## Lattice parameter a and density of crystals with the rock-salt structure

Here are 13 crystals with the rock-salt structure, with their lattice parameter a and density as calculated with revPBE using VASP 6.6.1. The column for mean atomic mass is the exception here: it is read off the formula, not computed.

| crystal | a (Å) | density (g/cm³) | mean atomic mass (u) |
|---|---|---|---|
| HfC | 4.666 | 12.5 | 95.3 |
| PbS | 6.059 | 7.1 | 119.6 |
| CdSe | 5.800 | 6.5 | 95.7 |
| LaTe | 6.527 | 6.4 | 133.3 |
| InTe | 6.353 | 6.3 | 121.2 |
| FeO | 4.341 | 5.8 | 35.9 |
| MnO | 4.504 | 5.2 | 35.5 |
| BaTe | 7.165 | 4.8 | 132.5 |
| SrO | 5.249 | 4.8 | 51.8 |
| MgO | 4.278 | 3.4 | 20.2 |
| CaO | 4.881 | 3.2 | 28.0 |
| NaCl | 5.829 | 2.0 | 29.2 |
| AlCl | 6.188 | 1.8 | 31.2 |

Looking at lattice parameter a alone, BaTe leads with 7.165 Å, and MgO trails with 4.278 Å. As a rule, lattice parameter a and mean atomic mass rise together in this table.

Not every pair fits. With a lattice parameter a of 5.829 Å, NaCl is ahead of HfC at 4.666 Å, but its mean atomic mass of 29.2 u is lower than the 95.3 u of HfC. The comparison of CaO with FeO runs against the trend as well. Although CaO has the larger lattice parameter a (4.881 Å versus 4.341 Å), the mean atomic mass of CaO, at 28.0 u, is lower than the 35.9 u found for FeO.